**Computed surface energy, work function and density of states near the Fermi level of selected films that contain aluminium**

The calculations used PBEsol as implemented in Quantum ESPRESSO. They were carried out for 9 films that contain aluminium. The table gives the resulting surface energy, work function and density of states near the Fermi level.

```
crystal          crystal structure    film  surface energy (J/m²)  work function (eV)  DOS within 0.2 eV of the Fermi level (states/eV per atom)
GaAlP2(001)                   Pmmn  14.4 Å                    0.7               4.927                                                        0.4
TiAl2CoNi2(010)               Amm2   4.1 Å                    2.0               4.729                                                        0.8
TiAlRu2(110)                P4/mmm   6.4 Å                    2.7               4.716                                                        0.9
Al3NiCu(11-20)                P3m1   6.1 Å                    1.6               4.658                                                        0.4
TaNbAl6(010)                  C2/m   9.6 Å                    2.2               4.433                                                        0.4
Al3Co(111)              Cu3Au type  13.0 Å                    1.0               4.340                                                        0.5
Al3Ni2(0001)                  R-3m   9.9 Å                    1.2               4.336                                                        0.5
AlAg4(10-11)                  R-3m   7.5 Å                    1.1               4.307                                                        0.2
MgAl2Cu(001)                  Cmcm  10.6 Å                    1.6               4.213                                                        0.5
```

In this table, the density of states near the Fermi level does not follow the work function in any clear way. No crystal in the table exceeds the work function of GaAlP2(001), which is 4.927 eV. None falls below that of MgAl2Cu(001), which is 4.213 eV.